### Volumes per atom across crystals of space group Cmc2_1

For 13 crystals of space group Cmc2_1, the volumes per atom given below were calculated at the PET-OMAD-S+D3(BJ) level using UPET 0.3.1. The mean atomic mass column follows from the formulas and is not an outcome of the calculations.

| crystal | mean atomic mass (u) | volume per atom (Å³) |
|---|---|---|
| Cd3TeSe2 | 104 | 29.032 |
| Cs2VAgO4 | 61 | 19.026 |
| Cs2LiVO4 | 48 | 17.525 |
| BrF3 | 34 | 16.524 |
| Zr3N2O3 | 44 | 13.918 |
| LaTaO4 | 64 | 13.774 |
| GaIn2N3 | 57 | 13.737 |
| Ga2InN3 | 49 | 12.385 |
| Si2N2O | 20 | 11.758 |
| Al2InN3 | 35 | 11.717 |
| In2BN3 | 47 | 11.142 |
| Al2GaN3 | 28 | 10.583 |
| Al2BN3 | 18 | 8.599 |

The table shows a tendency for volume per atom and mean atomic mass to increase together: where the volume per atom is larger, the mean atomic mass is mostly higher. BrF3 and Ga2InN3 run against this tendency. The volume per atom of BrF3 is larger (16.524 Å³ against 12.385 Å³), yet its mean atomic mass is lower (34 u against 49 u). Averaged over the 8 crystals that contain nitrogen, the volume per atom is 11.730 Å³. For the remaining crystals the mean is 19.176 Å³.